Computed density, mean nearest-neighbour distance and formation energy for crystals of space group Amm2

For 12 crystals of space group Amm2, we calculated the density, mean nearest-neighbour distance and formation energy with optB88-vdW in SIESTA, and the results are collected in the table below. Only the mean atomic mass is derived from the formula, not from the calculations.

| crystal | density (g/cm³) | mean nearest-neighbour distance (Å) | mean atomic mass (u) | formation energy (eV/atom) |
|---|---|---|---|---|
| La2Cd3Pt3 | 10.9 | 2.918 | 150.0 | -0.6900 |
| In4AsP3 | 4.7 | 2.608 | 78.4 | -0.2211 |
| Al4As3P | 3.2 | 2.452 | 45.5 | -0.6488 |
| K4BiSbO5 | 3.9 | 2.295 | 51.6 | -1.5586 |
| TaWMoP3 | 10.0 | 2.496 | 92.3 | -0.6228 |
| GeSnO3 | 5.7 | 2.005 | 47.9 | -1.4672 |
| K4Bi2O5 | 4.5 | 2.326 | 59.5 | -1.5034 |
| TaReMoP3 | 10.2 | 2.485 | 92.7 | -0.5317 |
| SnPbO3 | 8.6 | 2.141 | 74.8 | -1.6252 |
| Zr3HfSi8 | 5.5 | 2.599 | 56.4 | -0.5739 |
| BaSrZn2S2O2 | 4.9 | 2.287 | 56.5 | -2.1104 |
| BaSn2PbO6 | 7.7 | 2.198 | 67.8 | -2.0708 |

At 2.918 Å, the mean nearest-neighbour distance of La2Cd3Pt3 is the largest in the table. That of GeSnO3, 2.005 Å, is the smallest. With few exceptions, the formation energy is higher where the mean nearest-neighbour distance is larger. One departure from this trend involves La2Cd3Pt3 and TaReMoP3: although the mean nearest-neighbour distance of La2Cd3Pt3 is larger (2.918 Å versus 2.485 Å), its formation energy, -0.6900 eV/atom, is lower than that of TaReMoP3, -0.5317 eV/atom. Likewise, BaSrZn2S2O2 shows a larger mean nearest-neighbour distance than GeSnO3 (2.287 Å and 2.005 Å, respectively) but a formation energy that is lower (-2.1104 eV/atom against -1.4672 eV/atom).